## Values of effective electron mass, mean nearest-neighbour distance, refractive index and formation energy in crystals of three elements

The effective electron mass, mean nearest-neighbour distance, refractive index and formation energy in this table rest on calculations with PBEsol in VASP and cover 7 crystals of three elements.

```json
[
  {"crystal": "CaBrCl", "structure": "P2/m", "electron mass (mₑ)": 0.64, "mean nearest-neighbour distance (Å)": 2.769, "long-wavelength refractive index": 1.8, "formation energy (eV/atom)": -2.31},
  {"crystal": "AlInS3", "structure": "R3c", "electron mass (mₑ)": 0.14, "mean nearest-neighbour distance (Å)": 2.420, "long-wavelength refractive index": 2.9, "formation energy (eV/atom)": -0.81},
  {"crystal": "Zn2SeS", "structure": "Cm", "electron mass (mₑ)": 0.13, "mean nearest-neighbour distance (Å)": 2.355, "long-wavelength refractive index": 2.6, "formation energy (eV/atom)": -0.73},
  {"crystal": "LaScO3", "structure": "R-3c", "electron mass (mₑ)": 1.09, "mean nearest-neighbour distance (Å)": 2.134, "long-wavelength refractive index": 2.3, "formation energy (eV/atom)": -3.62},
  {"crystal": "AlGa2N3", "structure": "Cmc2_1", "electron mass (mₑ)": 0.23, "mean nearest-neighbour distance (Å)": 1.909, "long-wavelength refractive index": 2.3, "formation energy (eV/atom)": -0.92},
  {"crystal": "MgGeO3", "structure": "R-3", "electron mass (mₑ)": 0.33, "mean nearest-neighbour distance (Å)": 1.902, "long-wavelength refractive index": 1.9, "formation energy (eV/atom)": -2.27},
  {"crystal": "NbAlO4", "structure": "P2/c", "electron mass (mₑ)": 1.32, "mean nearest-neighbour distance (Å)": 1.893, "long-wavelength refractive index": 2.2, "formation energy (eV/atom)": -2.94}
]
```

The formation energy and the effective electron mass mostly run in opposite directions: a higher formation energy usually comes with a smaller effective electron mass. NbAlO4 runs against this trend. Its formation energy is higher than that of LaScO3 (-2.94 eV/atom against -3.62 eV/atom), yet its effective electron mass is larger (1.32 mₑ against 1.09 mₑ). The 3 crystals that contain oxygen have a mean formation energy of -2.94 eV/atom, the others a mean of -1.19 eV/atom. The table places Zn2SeS at the top in formation energy with -0.73 eV/atom and LaScO3 at the bottom with -3.62 eV/atom.